Defect formation energy and maximum shift of a host atom of point defects in crystals that contain magnesium

Below are 18 point defects in crystals that contain magnesium. For each, the table gives defect formation energy and maximum shift of a host atom as calculated with PBEsol in Quantum ESPRESSO 7.5.

```
crystal,crystal structure,defect,defect formation energy (eV),max. shift of a host atom (Å)
MgPd3,Cu3Au type,"Pd-on-Mg antisite, cell of 32 atoms",-0.3,0.01
MgSc,R-3m,"Mg vacancy, cell of 31 atoms",1.7,0.02
Mg5Pb,R32,"Pb vacancy, cell of 23 atoms",0.8,0.08
MgZn2CdO4,P3m1,"O vacancy (next to 1 Mg and 3 Zn), cell of 31 atoms",4.5,0.10
Mg3ZnO4,R-3m,"Zn vacancy, cell of 31 atoms",5.5,0.10
MgTiAlInN4,P3m1,"Mg vacancy, cell of 31 atoms",5.1,0.10
MgZn4O5,R-3m,"O vacancy (site 1 of 3), cell of 39 atoms",5.2,0.13
Mg2ZnCdO4,P4/mmm,"Cd-on-Mg antisite, cell of 32 atoms",3.3,0.13
Mg2Ti3O8,P6_3mc,"O vacancy (next to 1 Mg and 3 Ti), cell of 25 atoms",6.3,0.15
MgAg,R-3m,"C interstitial, cell of 33 atoms",2.5,0.15
MgZnO2,R-3m,"Zn vacancy, +2.4% biaxial strain in the (0001) plane, cell of 27 atoms",4.9,0.16
MgZnSi2O6,R3,"Si-on-Mg antisite, cell of 40 atoms",5.6,0.21
MgZn2O3,P3m1,"O vacancy (site 1 of 6), cell of 35 atoms",5.4,0.31
MgZn2Cd3O6,P3m1,"O vacancy (site 5 of 6), cell of 35 atoms",1.8,0.33
LaMgNi4,F-43m,"Mg vacancy, cell of 23 atoms",0.8,0.33
Mg,fcc,"Mg interstitial, cell of 28 atoms",2.4,0.39
MgCdTe2,R3m,"Cd-on-Te antisite (next to 1 Cd and 3 Mg), −2% biaxial strain in the (0001) plane, cell of 28 atoms",3.7,0.41
Mg2Au3,P-3m1,"Au-on-Mg antisite, cell of 30 atoms",1.5,0.42
```

The largest maximum shift of a host atom is that of the Au-on-Mg antisite in Mg2Au3, at 0.42 Å. The smallest maximum shift of a host atom is that of the Pd-on-Mg antisite in MgPd3, at 0.01 Å. The defect formation energy does not follow the maximum shift of a host atom in any clear way in these data. Defect energies are for neutral defects, with atoms exchanged with the pure elements.